Calculated values of elastic constant C44, elastic constant C13 and shear modulus are reported here for 8 crystals of space group R-3m. All calculations used r2SCAN+rVV10 as implemented in the unnamed code.

| crystal | C44 (GPa) | C13 (GPa) | shear modulus (GPa) |
|---|---|---|---|
| InAgO2 | 7.8 | 92 | 30.02 |
| CdCl2 | 7.3 | 12 | 11.69 |
| Mg3ZnO4 | 97.7 | 84 | 113.81 |
| NiCl2 | 7.1 | 10 | 18.19 |
| BaPbO2 | 11.4 | 37 | 15.13 |
| Bi2Te2Se | 17.7 | 18 | 18.97 |
| CoCl2 | 6.9 | 10 | 14.52 |
| ZnCl2 | 6.5 | 9 | 14.22 |

Where the elastic constant C13 is higher, the shear modulus is usually higher too. CdCl2 and NiCl2 do not follow this tendency. CdCl2 has the higher elastic constant C13 (12 GPa against 10 GPa), but its shear modulus is lower (11.69 GPa against 18.19 GPa). The 3 crystals that contain oxygen have a mean shear modulus of 52.99 GPa. For the others the mean is 15.52 GPa. The shear modulus ranges from 11.69 GPa for CdCl2 to 113.81 GPa for Mg3ZnO4.